Calculated effective electron mass, shear modulus and elastic constant C33 of crystals that contain gallium

The effective electron mass, shear modulus and elastic constant C33 of 10 crystals that contain gallium were computed with r2SCAN. The unnamed code was used for all runs, and the table shows the results.

```
crystal,structure,electron mass (mₑ),shear modulus (GPa),C33 (GPa)
LuGaO3,R3c,0.38,75.41,185.31
AlGa2In3N6,P3m1,0.11,74.68,326.80
Al5GaN6,P31m,0.30,129.44,394.92
Ca2GaAgSe4,I-42m,0.23,5.51,52.54
TaGaO4,I4_1/amd,1.71,85.28,493.92
GaInCdSe4,I-4,0.15,18.80,49.22
GaInCu2O4,P-3m1,0.48,46.72,427.51
GaInAsP,P-4m2,0.06,39.58,109.15
GaAgO2,R-3m,0.35,48.57,449.31
AlGa3O6,R3,0.30,115.71,402.30
```

The effective electron mass and the elastic constant C33 tend to rise together. A larger effective electron mass usually comes with a higher elastic constant C33. LuGaO3 and AlGa3O6 break the tendency. With 0.38 mₑ, LuGaO3 has a larger effective electron mass than AlGa3O6, which has 0.30 mₑ. Yet the elastic constant C33 of LuGaO3, 185.31 GPa, is lower than that of AlGa3O6, 402.30 GPa.

Ca2GaAgSe4 and AlGa2In3N6 form one more exception. The effective electron mass is larger for Ca2GaAgSe4 (0.23 mₑ) than for AlGa2In3N6 (0.11 mₑ). The elastic constant C33, however, is lower for Ca2GaAgSe4. It is 52.54 GPa, compared with 326.80 GPa for AlGa2In3N6. The effective electron mass ranges from 0.06 mₑ for GaInAsP to 1.71 mₑ for TaGaO4. The mean effective electron mass is 0.64 mₑ for the 5 crystals that contain oxygen, and 0.17 mₑ for the others. Not every crystal here is known to exist. Some are only hypothetical, and the calculations cannot tell which can be made.